The table lists the minimum direct gaps of 12 crystals that contain calcium, calculated with HSE06@PBE in GPAW 26.7.0. Structures relaxed previously with PBEsol were used for these calculations. Mean atomic masses are given for reference and were obtained from the formulae, not from the calculations.

```
crystal     structure  minimum direct gap (eV)  mean atomic mass (u)
CaTa2O6      P4_2/mnm                    4.487                  55.3
K2CaZnF6       P4/mmm                    8.009                  29.8
BaCaZr2O6        Amm2                    5.635                  45.6
CaSO4           F-43m                    6.686                  22.7
Ca3PbO4          C2/m                    3.612                  48.9
CaSiO3           R-3c                    5.575                  23.2
CaSnB2O6          R-3                    6.140                  27.6
Ca2NF           P-3m1                    2.710                  28.3
BaCaHf2O6        Pmm2                    5.618                  63.0
CsCaBr3      P6_3/mmc                    5.640                  82.5
BaCaF4           R-3m                    8.816                  42.2
SrCaZrSnO6     P4/mmm                    4.122                  43.4
```

No consistent tendency linking the mean atomic mass to the minimum direct gap is observed in the table. The minimum direct gap is largest for BaCaF4, with 8.816 eV, and smallest for Ca2NF, with 2.710 eV.